## Elemental crystals, calculated bulk modulus and density

All values in this table were calculated with rSCAN, using VASP. It covers the bulk modulus and density of 11 elemental crystals.

```
crystal,structure,bulk modulus (GPa),density (g/cm³)
Pt,fcc,272,21.139
Rh,fcc,283,12.438
Ge,diamond,73,5.244
Mo,bcc,273,10.199
Ru,fcc,333,12.362
Ag,fcc,106,10.402
Nb,bcc,177,8.462
Au,fcc,156,18.645
Pd,fcc,189,11.857
Si,diamond,97,2.324
Sn,diamond,43,5.555
```

As a rule, where the bulk modulus was higher, the density was higher too. Against the tendency, Mo shows a higher bulk modulus than Au (273 GPa vs. 156 GPa), while its density is lower (10.199 g/cm³ vs. 18.645 g/cm³). The bulk modulus of Pt (272 GPa) was close to that of Mo (273 GPa), while the density differed markedly, at 21.139 g/cm³ and 10.199 g/cm³. A mean density of 4.374 g/cm³ was found for the 3 crystals that have the diamond structure, compared with 13.188 g/cm³ for the remainder.